VASP 6.6.1 calculations at the r2SCAN level provide the band gap, mean nearest-neighbour distance and effective hole mass listed here for 11 crystals of space group Cc.

| crystal | band gap (eV) | mean nearest-neighbour distance (Å) | hole mass (mₑ) |
|---|---|---|---|
| AlGaInSb3 | 0.8 | 2.687 | 0.10 |
| AgHgBiS3 | 1.4 | 2.478 | 0.81 |
| MgZn3O4 | 1.8 | 1.968 | 0.80 |
| Al3GaP4 | 1.9 | 2.367 | 0.33 |
| AlInS3 | 2.2 | 2.268 | 1.40 |
| CdSnAsP | 0.3 | 2.562 | 0.08 |
| AlAuSeS | 1.9 | 2.323 | 0.44 |
| Si5GeN8 | 4.8 | 1.734 | 1.41 |
| AgHgSbS3 | 1.4 | 2.441 | 0.77 |
| MgInSiN3 | 2.5 | 1.856 | 1.02 |
| CdAgAsS3 | 1.9 | 2.354 | 1.13 |

Of all entries, Si5GeN8 has the largest band gap, at 4.8 eV, and CdSnAsP the smallest, at 0.3 eV. As a rule, a larger mean nearest-neighbour distance goes with a smaller band gap in this table, though not in every case. Al3GaP4 and MgZn3O4 go against this tendency. The mean nearest-neighbour distance of Al3GaP4 is larger (2.367 Å against 1.968 Å), but its band gap is larger (1.9 eV against 1.8 eV).